## Worked example: formation energy and elastic constant C33 of crystals that contain nitrogen

The formation energy and elastic constant C33 of 18 crystals that contain nitrogen were calculated with SevenNet-0 in SevenNet, and the results are collected in the following table.

| crystal | formation energy (eV/atom) | C33 (GPa) |
|---|---|---|
| Al6SbN5 (P3m1) | -1.0969 | 123 |
| Zn3BN3 (P4/mmm) | -0.0979 | 274 |
| Al2GaBN4 (P3m1) | -0.9166 | 453 |
| YGaN2 (R-3m) | -0.8239 | 260 |
| Ta2VN3 (P-62m) | -0.8405 | 460 |
| ZrAlMo4N6 (P-3m1) | -0.6514 | 674 |
| Ge2SnN4 (R3m) | 0.0918 | 338 |
| NbMoN2 (P-6m2) | -0.5852 | 593 |
| Zr2HfN3 (P-3m1) | -1.7400 | 364 |
| Ti4Cr2CN (P-3m1) | -0.6835 | 278 |
| ZrHf3W2N6 (R3) | -1.0174 | 585 |
| Hf5CN4 (R-3m) | -1.6557 | 373 |
| ZrTiVN3 (I4mm) | -1.4188 | 364 |
| Sc2InN3 (P-3m1) | -1.2168 | 300 |
| Nb2CrWN4 (P-3m1) | -0.5410 | 494 |
| CsAuC2N2 (R-3) | -0.1822 | 26 |
| ZrMoN2 (P-3m1) | -0.8904 | 733 |
| Ga6AsN5 (P31m) | -0.2240 | 207 |

Of all the crystals in the table, Ge2SnN4 has the highest formation energy, 0.0918 eV/atom, and Zr2HfN3 the lowest, -1.7400 eV/atom. In this set of crystals, knowing the elastic constant C33 tells us little about the formation energy. If we split the table, the 3 crystals that contain hafnium come to a mean formation energy of -1.4710 eV/atom, and the remaining ones to -0.6718 eV/atom.